**Formation energy and volume per atom of crystals that contain nickel**

This table holds calculated formation energy and volume per atom for 7 crystals that contain nickel. The method was r2SCAN, and the unnamed program.

| crystal | structure | formation energy (eV/atom) | volume per atom (Å³) |
|---|---|---|---|
| NiCu4Sn | C2 | 0.041 | 12.85 |
| Ni2AuSn | Pm-3m | -0.006 | 14.49 |
| Ni3Sn3Bi | Cm | -0.098 | 18.54 |
| Al14NiPt | Cmmm | -0.199 | 15.12 |
| Co3NiSi8 | C2/m | -0.428 | 12.57 |
| CoNiSi2 | Pmc2_1 | -0.460 | 11.68 |
| Mn2NiO3 | P-3m1 | -1.644 | 10.12 |

Among these crystals the volume per atom is largest for Ni3Sn3Bi (18.54 Å³) and smallest for Mn2NiO3 (10.12 Å³). A larger volume per atom mostly goes together with a higher formation energy in this table. One departure from this concerns Ni3Sn3Bi and NiCu4Sn. Although the volume per atom of Ni3Sn3Bi is larger, at 18.54 Å³ against 12.85 Å³, its formation energy is lower, at -0.098 eV/atom against 0.041 eV/atom. For the 3 entries that contain tin, the mean volume per atom comes to 15.29 Å³. The rest of the table averages 12.37 Å³.